For 9 crystals of space group R32, the table reports the formation energy, minimum optical phonon frequency and maximum zone-centre phonon frequency without LO shift. All entries come from MACE-MPA-0 calculations that we run in MACE.

| crystal | formation energy (eV/atom) | min. optical phonon at Γ (cm⁻¹) | max. phonon at Γ, no LO shift (cm⁻¹) |
|---|---|---|---|
| CrMo2N3 | -0.368 | 82.8 | 596.88 |
| SnSiO3 | -1.775 | -65.1 | 730.28 |
| LaGa2BO6 | -2.167 | -31.3 | 917.06 |
| Sc2SnPbO6 | -2.418 | -173.9 | 676.36 |
| LaLuIn2O6 | -2.588 | -173.8 | 611.07 |
| BaNbAl2O6 | -2.648 | -287.4 | 767.84 |
| YAl2BO6 | -2.772 | -113.1 | 892.11 |
| LaYGa2O6 | -2.809 | -111.4 | 671.57 |
| La2ZrPbO6 | -2.814 | -248.5 | 680.70 |

The minimum optical phonon frequency and the formation energy follow a common trend: where the minimum optical phonon frequency is higher, the formation energy is usually higher too. The trend does not hold for LaYGa2O6 and Sc2SnPbO6. Although the minimum optical phonon frequency of LaYGa2O6 is higher (-111.4 cm⁻¹ against -173.9 cm⁻¹), its formation energy is lower (-2.809 eV/atom against -2.418 eV/atom). The table spans formation energy values between -2.814 eV/atom, for La2ZrPbO6, and -0.368 eV/atom, for CrMo2N3.

Negative values in the table stand for imaginary frequencies. Where one appears, the structure does not remain stable in this form.